# Elastic constant C44, formation energy and mean nearest-neighbour distance for a set of crystals of space group R3m

The following table gives elastic constant C44, formation energy and mean nearest-neighbour distance for each of 7 crystals of space group R3m, as calculated at the PET-MAD-S 1.6 level in UPET 0.3.1.

| crystal | C44 (GPa) | formation energy (eV/atom) | mean nearest-neighbour distance (Å) |
|---|---|---|---|
| TiNbC | 10 | -0.701 | 2.1338 |
| Sr2ZnPt | 13 | -0.657 | 2.8889 |
| ZnHg4Se5 | 14 | -0.360 | 2.6086 |
| SiGe9 | 34 | 0.004 | 2.4414 |
| Si4Ge2SnC3 | 45 | 0.312 | 2.0189 |
| InBN2 | 49 | 0.047 | 1.7036 |
| NbWC | 50 | -0.296 | 2.1423 |

When the crystals are compared pairwise, the one with the higher elastic constant C44 mostly has the higher formation energy too. Against this trend, NbWC has a higher elastic constant C44 than Si4Ge2SnC3 (50 GPa versus 45 GPa), and still the formation energy of NbWC is lower: -0.296 eV/atom against 0.312 eV/atom. At the upper end of the elastic constant C44 column stands NbWC with 50 GPa. At the lower end stands TiNbC with 10 GPa.